Take 9 single layers. Their ionisation energy and band gap were worked out with WC in SIESTA, and that is what the table shows. The crystal structures were relaxed beforehand with PBE, and these calculations start from those structures.

| crystal | ionisation energy (eV) | band gap (eV) |
|---|---|---|
| AlGaIn2Te2Se2 | 5.029 | 0.5 |
| BiSb3Te2Se4 | 5.756 | 0.8 |
| BiSbTeSe2 | 5.792 | 0.8 |
| GaSe | 5.809 | 1.8 |
| Bi3SbTe2Se4 | 5.890 | 0.9 |
| Ga2SeS | 5.954 | 2.0 |
| Bi2TeSe2 | 6.084 | 1.1 |
| GaS | 6.162 | 2.4 |
| SnSeS | 6.224 | 0.9 |

There is a tendency here: where the ionisation energy is higher, the band gap is usually larger too. Compare SnSeS with Ga2SeS. The ionisation energy is higher for SnSeS (6.224 eV against 5.954 eV), but the band gap of SnSeS is smaller (0.9 eV against 2.0 eV). If you split the table, the 3 crystals that contain sulfur come to a mean ionisation energy of 6.113 eV, and the rest to 5.727 eV.